Table of volume per atom and density for crystals that contain gold

The table lists the volume per atom and density of 17 crystals that contain gold, calculated with PBE in VASP 6.6.1. Unlike the other columns, the mean atomic mass was fixed by the formula alone.

| crystal | structure | mean atomic mass (u) | volume per atom (Å³) | density (g/cm³) |
|---|---|---|---|---|
| CdAu2 | P6/mmm | 169 | 19.45 | 14.4 |
| Ca4Au | Pm-3m | 71 | 39.13 | 3.0 |
| Al2Au | P6/mmm | 84 | 18.19 | 7.6 |
| Au2Sb | Immm | 172 | 20.67 | 13.8 |
| Ca4Au | I-43m | 71 | 36.65 | 3.2 |
| AuSi3 | Fm-3m | 70 | 16.37 | 7.1 |
| Au7Pt9 | I4/mmm | 196 | 16.45 | 19.8 |
| Al2Au | F-43m | 84 | 19.03 | 7.3 |
| TaAu2Mo2 | I4/mmm | 153 | 18.73 | 13.6 |
| LuTlAu4 | P4/mmm | 195 | 28.45 | 11.4 |
| Hf2AuSb3 | P-4m2 | 153 | 22.98 | 11.1 |
| CdAu | P4_2/ncm | 155 | 23.30 | 11.0 |
| Au7Pt9 | Fmm2 | 196 | 16.50 | 19.7 |
| AuPd2 | P4/nmm | 137 | 17.15 | 13.2 |
| AuCF | P4/mmm | 76 | 13.92 | 9.1 |
| Na4Au | Im-3m | 58 | 33.74 | 2.8 |
| K2Au | CdI2 type | 92 | 52.11 | 2.9 |

Of all entries, the density was highest for Au7Pt9 (I4/mmm) (19.8 g/cm³) and lowest for Na4Au (2.8 g/cm³). On the whole, the density rose with the mean atomic mass, though not in every case. This did not hold for CdAu and AuPd2. CdAu had a higher mean atomic mass (155 u, against 137 u for AuPd2), and yet its density was lower: 11.0 g/cm³ against 13.2 g/cm³. CdAu was less dense than AuPd2 although its atoms were heavier, because they took up more room (23.30 Å³ per atom against 17.15 Å³).

Densities from PBE are usually slightly too low, since its volumes are slightly larger than measured.